Maximum atomic spin moment and maximum shift of a host atom computed for a set of manganese vacancies

The table lists the maximum atomic spin moment and maximum shift of a host atom of 14 manganese vacancies, calculated with PBEsol in the unnamed plane-wave code.

| crystal | crystal structure | defect | max. spin moment of an atom (μB) | max. shift of a host atom (Å) |
|---|---|---|---|---|
| MnNiF4 | Cmmm | Mn vacancy, cell of 23 atoms | 3.92 | 0.214 |
| MnSeO4 | Cmcm | Mn vacancy, cell of 35 atoms | 3.83 | 0.330 |
| MnCuSb | I-4m2 | Mn vacancy, cell of 23 atoms | 3.77 | 0.034 |
| MnCr2O4 | spinel | Mn vacancy (site 2 of 2), cell of 27 atoms | 3.76 | 0.104 |
| K6MnO4 | P6_3mc | Mn vacancy, cell of 43 atoms | 3.50 | 1.328 |
| MnFeNiPt | P4mm | Mn vacancy, cell of 31 atoms | 3.41 | 0.132 |
| LiMnAs | P4/nmm | Mn vacancy, cell of 23 atoms | 3.35 | 0.110 |
| Mn2O3 | Ia-3 | Mn vacancy (site 1 of 2), cell of 39 atoms | 3.33 | 0.373 |
| MnInO3 | P6_3/mmc | Mn vacancy, cell of 29 atoms | 2.91 | 0.407 |
| MnCo4Ni3 | P-4m2 | Mn vacancy, cell of 31 atoms | 2.80 | 0.088 |
| Y2Mn2O7 | Fd-3m | Mn vacancy, cell of 43 atoms | 2.37 | 0.227 |
| VMnO4 | Cmmm | Mn vacancy, cell of 23 atoms | 2.33 | 0.263 |
| MnCoSb6 | C2/m | Mn vacancy, cell of 31 atoms | 2.23 | 0.068 |
| Ti3Mn8Al | P3m1 | Mn vacancy (site 1 of 4), cell of 35 atoms | 1.44 | 0.073 |

The calculated maximum shift of a host atom was largest for the Mn vacancy in K6MnO4 (1.328 Å) and smallest for the Mn vacancy in MnCuSb (0.034 Å). In these results, maximum atomic spin moment and maximum shift of a host atom did not appear to be related in any clear way.